The table below lists the elastic constant C44 and bulk modulus of 9 crystals that contain platinum, as calculated with PET-OMat-S in UPET 0.3.1.

| crystal | structure | C44 (GPa) | bulk modulus (GPa) |
|---|---|---|---|
| Be12Pt | I4/mmm | 17.7 | 131.53 |
| Al3AgPtRh | P4mm | 64.9 | 138.05 |
| Al6Pt3Rh | P3m1 | 72.8 | 148.71 |
| NiPd2PtSi2 | P3m1 | 62.0 | 152.59 |
| Al6CoNi4Pt | P4/mmm | 109.0 | 164.57 |
| Al2CoNi2Pt | P4mm | 124.5 | 171.65 |
| Al3CoPtRu | P4mm | 102.1 | 182.04 |
| Pt5B4 | P6_3/mmc | 55.2 | 233.89 |
| CuPtW6 | Pm-3 | 52.3 | 268.69 |

The values of the elastic constant C44 and of the bulk modulus show no evident relation to each other in this table. The elastic constant C44 ranges from 17.7 GPa for Be12Pt to 124.5 GPa for Al2CoNi2Pt. The mean elastic constant C44 is 111.9 GPa among the 3 crystals that contain cobalt and 54.1 GPa among those that do not.